Computed Grüneisen parameter and volume per atom across crystals of space group Pm-3m

Set: 15 crystals of space group Pm-3m. Quantities: Grüneisen parameter and volume per atom. Source: PBEsol calculations in VASP. The mean atomic mass is not a calculated result. It follows from the formula.

```
crystal   mean atomic mass (u)  Grüneisen parameter at 300 K  volume per atom (Å³)
RbK3I4                   88.80                          1.63                44.675
K8TeSe3                  56.44                          1.32                38.640
CaPb3Se4                122.20                          1.93                27.792
Y3ScSb4                  99.84                          1.48                27.706
Mg8GePb3                 74.06                          1.48                25.180
Y4Se3S                   78.07                          2.00                22.377
Sc3SnB                   52.88                          1.29                19.525
Sc4AsP3                  43.46                          1.46                18.570
Li4BrCl3                 26.75                          2.05                17.169
CaPb3F8                  67.81                          2.27                16.090
NiPt3Si8                 72.38                          1.77                15.221
Ni3PtSi8                 49.65                          1.75                13.826
Hf3TiN4                  79.92                          1.81                10.908
Ti3TaC4                  46.57                          1.66                10.207
TiNb3H8                  27.89                          1.14                 7.497
```

The Grüneisen parameter is largest for CaPb3F8 and smallest for TiNb3H8. The two values are 2.27 and 1.14. In this set, the Grüneisen parameter does not follow the mean atomic mass. Mean Grüneisen parameter: 1.41 for the 3 crystals that contain scandium, 1.73 for the others.